### Table of maximum atomic spin moment, Debye temperature and Young's modulus for crystals that contain titanium

The table covers 8 crystals that contain titanium. Their maximum atomic spin moment, Debye temperature and Young's modulus were obtained from calculations with r2SCAN in the unnamed plane-wave code.

| crystal | max. spin moment of an atom (μB) | elastic Debye temperature (K) | Young's modulus (GPa) |
|---|---|---|---|
| TiMnF6 (R-3) | 4.39 | 351.1 | 44.04 |
| HfTiNi2O6 (R3) | 1.65 | 521.2 | 213.49 |
| TiNiO3 (R-3) | 1.63 | 651.8 | 238.49 |
| TiAl2Pt (Heusler) | 1.46 | 400.3 | 188.25 |
| TiCo2Sn (Heusler) | 1.25 | 452.8 | 233.49 |
| Ti2CoW (P4/mmm) | 1.20 | 371.6 | 188.58 |
| Sr3ZrTiRuO9 (P3m1) | 1.12 | 584.6 | 243.52 |
| Sr3Ti2RuO9 (P-3m1) | 1.12 | 636.6 | 272.77 |

Where the maximum atomic spin moment is larger, the Young's modulus is usually lower. The trend does not hold for TiNiO3 compared with Ti2CoW. With a maximum atomic spin moment of 1.63 μB against 1.20 μB, TiNiO3 still has the higher Young's modulus, 238.49 GPa against 188.58 GPa.